**Notes on lattice parameter b and effective hole mass in crystals of space group Ibam**

Below are 6 crystals of space group Ibam with their lattice parameter b and effective hole mass. All values were calculated in GPAW at the PBEsol level.

```
crystal   b (Å)  hole mass (mₑ)
Rb2MnTe2  14.53             0.7
K2GeAs2   13.27             0.9
Na2CdSe2  11.39             0.4
ZnSiO3    10.95             1.6
Cs2SiP2   14.09             0.7
Na2ZnSe2  11.66             0.5
```

ZnSiO3 has the largest effective hole mass, at 1.6 mₑ. Na2CdSe2 has the smallest, at 0.4 mₑ. The effective hole mass does not follow the lattice parameter b in any obvious way across these crystals.